Calculated band gaps of crystals of four elements

Calculations with HSE06 in VASP provide the band gaps of 10 crystals of four elements, which are set out in the table below. The geometries were not relaxed anew here, but taken from an earlier relaxation with PBE. Unlike the other columns, the mean atomic mass is not calculated but simply follows from the formula of each crystal.

| crystal | mean atomic mass (u) | band gap (eV) |
|---|---|---|
| Bi4PIO4 (C2/m) | 106 | 1.0 |
| Zn2Pb2TeS3 (P3m1) | 96 | 1.4 |
| Al2GaInSb4 (P1) | 91 | 1.0 |
| Ag2SnAs2S6 (P-3) | 62 | 0.7 |
| NaZr2BiO6 (C2/m) | 51 | 4.4 |
| YScInN3 (P-3m1) | 48 | 1.6 |
| ScInCu2O4 (P-3m1) | 44 | 2.0 |
| GePbCO6 (P2) | 43 | 2.5 |
| BaSrTi2O6 (Cm) | 42 | 3.8 |
| LiNiClO6 (P312) | 22 | 2.8 |

Of all the crystals listed, NaZr2BiO6 shows the largest band gap (4.4 eV), while the smallest band gap belongs to Ag2SnAs2S6 (0.7 eV). Broadly speaking, the mean atomic mass falls as the band gap rises in this set, so that crystals with a larger band gap mostly show a lower mean atomic mass. NaZr2BiO6 runs against this tendency: its band gap of 4.4 eV is larger than that of GePbCO6 (2.5 eV), yet its mean atomic mass, 51 u, is higher than the 43 u found for GePbCO6. Another case runs against the trend. Although the band gap of Zn2Pb2TeS3 is larger than that of Ag2SnAs2S6 (1.4 eV versus 0.7 eV), the mean atomic mass of Zn2Pb2TeS3 is higher, at 96 u compared with 62 u. For the 6 crystals that contain oxygen, the band gap averages 2.8 eV, whereas for the remaining crystals it averages 1.2 eV.